# Surface energy, mean nearest-neighbour distance, work function and density of states near the Fermi level of films that contain hafnium

The surface energy, mean nearest-neighbour distance, work function and density of states near the Fermi level shown here were calculated for 19 films that contain hafnium with Quantum ESPRESSO 7.5 at the PBE level.

| crystal | crystal structure | film | surface energy (J/m²) | mean nearest-neighbour distance (Å) | work function (eV) | DOS within 0.2 eV of the Fermi level (states/eV per atom) |
|---|---|---|---|---|---|---|
| HfN(110) | rock salt | 4.8 Å | 2.737 | 2.22 | 3.714 | 0.664 |
| ZrHf3N4(11-20) | R-3m | 6.4 Å | 2.686 | 2.17 | 3.447 | 0.480 |
| Hf2Ti2CN(010) | Cmmm | 7.6 Å | 2.427 | 2.15 | 3.480 | 1.018 |
| HfTiSi2(010) | Pmc2_1 | 15.4 Å | 2.354 | 2.52 | 3.946 | 0.628 |
| Hf3N2(11-20) | R3m | 4.8 Å | 2.214 | 2.10 | 3.506 | 0.770 |
| Hf4CN(010) | Cmmm | 3.8 Å | 2.095 | 2.22 | 3.708 | 0.968 |
| ZrHfSi4(010) | Amm2 | 5.5 Å | 1.978 | 2.54 | 4.481 | 0.772 |
| Hf2NiRu(110) | P4/mmm | 6.8 Å | 1.812 | 2.70 | 4.142 | 0.764 |
| Hf2Ga(101) | I4/mcm | 8.3 Å | 1.806 | 2.77 | 3.717 | 0.972 |
| HfTiC2(010) | Pmmn | 6.8 Å | 1.640 | 2.19 | 4.145 | 0.177 |
| HfGaNi2As(100) | I4mm | 5.7 Å | 1.488 | 2.41 | 4.364 | 0.600 |
| HfPd2(110) | I4/mmm | 9.7 Å | 1.462 | 2.73 | 4.299 | 0.551 |
| Hf2TiCN2(010) | Imm2 | 9.0 Å | 1.439 | 2.15 | 2.765 | 0.271 |
| HfSi(110) | NiAs type | 9.7 Å | 1.347 | 2.68 | 4.490 | 0.318 |
| HfTiCN(110) | P4/mmm | 6.8 Å | 1.345 | 2.16 | 3.079 | 0.292 |
| HfTi4N5(001) | I4/m | 8.7 Å | 1.316 | 2.05 | 2.648 | 0.460 |
| Zr2HfTi2N5(110) | I4/mmm | 8.9 Å | 1.304 | 2.13 | 2.305 | 0.473 |
| HfTaO4(11-20) | R-3m | 7.1 Å | 0.940 | 2.01 | 2.841 | 0.396 |
| HfP(001) | rock salt | 7.9 Å | 0.728 | 2.53 | 3.646 | 0.448 |

The mean nearest-neighbour distance ranges from 2.01 Å for HfTaO4(11-20) to 2.77 Å for Hf2Ga(101). A larger mean nearest-neighbour distance tends to come with a larger work function. Compare Hf2Ga(101) and HfGaNi2As(100). With 2.77 Å, the mean nearest-neighbour distance of Hf2Ga(101) is larger than the 2.41 Å of HfGaNi2As(100), yet its work function, 3.717 eV, is smaller than 4.364 eV.